We calculated the lattice parameter a, maximum zone-centre phonon frequency without LO shift, minimum direct gap and formation energy of 11 crystals of space group P3m1 that contain sulfur with PBE, using CP2K. The results are listed below.

| crystal | a (Å) | max. phonon at Γ, no LO shift (cm⁻¹) | minimum direct gap (eV) | formation energy (eV/atom) |
|---|---|---|---|---|
| Pb2SeS | 5.14 | 151 | 1.2 | -0.4714 |
| BaHfS3 | 4.49 | 359 | 1.7 | -1.6226 |
| SrHfS3 | 4.41 | 348 | 1.6 | -1.6439 |
| CaHfS3 | 4.33 | 349 | 1.4 | -1.6267 |
| Pb3SeS2 | 4.25 | 226 | 1.3 | -0.3882 |
| ZnCd2S3 | 4.08 | 309 | 1.1 | -0.7088 |
| ZnHgS2 | 4.03 | 306 | 0.4 | -0.4771 |
| CdZnS2 | 4.02 | 309 | 1.2 | -0.7400 |
| ZnPb2S3 | 4.01 | 288 | 1.5 | -0.4777 |
| LiYSO | 3.93 | 492 | 2.7 | -2.3109 |
| ZnSn2SeS2 | 3.91 | 331 | 1.6 | -0.4232 |

- The minimum direct gap is largest for LiYSO, at 2.7 eV, and smallest for ZnHgS2, at 0.4 eV.
- Compared pair by pair, the crystal whose minimum direct gap is larger usually has the higher maximum zone-centre phonon frequency without LO shift too.
- The tendency does not hold for Pb3SeS2 and ZnCd2S3. Although Pb3SeS2 has a larger minimum direct gap (1.3 eV against 1.1 eV), its maximum zone-centre phonon frequency without LO shift of 226 cm⁻¹ is lower than the 309 cm⁻¹ of ZnCd2S3.
- The minimum direct gap increases at every step of the series CaHfS3 1.4 eV, SrHfS3 1.6 eV, BaHfS3 1.7 eV, where only one element changes down a group.